Here we look at 13 crystals of space group P-43m. Their Grüneisen parameter and longitudinal speed of sound, given in the table, come from calculations with PBEsol carried out in VASP.

```
crystal      Grüneisen parameter at 300 K  longitudinal speed of sound (km/s)
CdHg3Te4                            0.594                               2.860
In3BSb4                             0.676                               3.767
In4As3N                             0.607                               4.135
In4SbN3                             0.790                               4.338
Si3Sn5                              0.601                               4.433
In4AsN3                             0.818                               4.817
Hf3TiNi4Sn4                         1.564                               4.990
In4PN3                              0.778                               5.143
Zn4S3O                              0.833                               5.492
Nb4Fe4Sb3As                         1.630                               5.965
Be4Se3S                             0.839                               6.369
B4AsN3                              1.141                              11.627
Si3C5                               0.827                              12.850
```

The Grüneisen parameter ranges from 0.594 for CdHg3Te4 up to 1.630 for Nb4Fe4Sb3As. There is a general tendency for the Grüneisen parameter to be larger in crystals whose longitudinal speed of sound is higher, even if not every pair follows it. Si3C5 and Hf3TiNi4Sn4 go against this tendency. Si3C5 has the higher longitudinal speed of sound (12.850 km/s against 4.990 km/s), yet its Grüneisen parameter is smaller: 0.827 against 1.564. Likewise, Si3Sn5 has a higher longitudinal speed of sound than In3BSb4 (4.433 km/s versus 3.767 km/s), but its Grüneisen parameter is smaller, with 0.601 for Si3Sn5 compared with 0.676 for In3BSb4. The series In4PN3 0.778, In4AsN3 0.818, In4SbN3 0.790 replaces a single element by the next one down its group, yet the Grüneisen parameter rises at some steps and falls at others.